Formation energy and band gap in a set of crystals of space group Pnma

The table below gives the formation energy and band gap of 10 crystals of space group Pnma, calculated with PBEsol in VASP. PBEsol usually gives band gaps that are smaller than those measured.

| crystal | formation energy (eV/atom) | band gap (eV) |
|---|---|---|
| CsBaBr3 | -2.200 | 4.4 |
| ThS2 | -2.063 | 0.7 |
| ZnSO4 | -1.519 | 4.0 |
| CsPbI3 | -1.208 | 2.4 |
| ThP2 | -1.133 | 0.0 |
| YP2 | -1.033 | 0.0 |
| MoSiGe | -0.360 | 0.0 |
| ZnSbS | -0.247 | 0.0 |
| Cr3C | -0.155 | 0.0 |
| CuAgS | -0.118 | 0.4 |

In most cases, a crystal whose formation energy is higher has a smaller band gap. The trend does not hold for CuAgS and ThP2. Although CuAgS has a higher formation energy (-0.118 eV/atom versus -1.133 eV/atom), its band gap is larger, at 0.4 eV compared with 0.0 eV.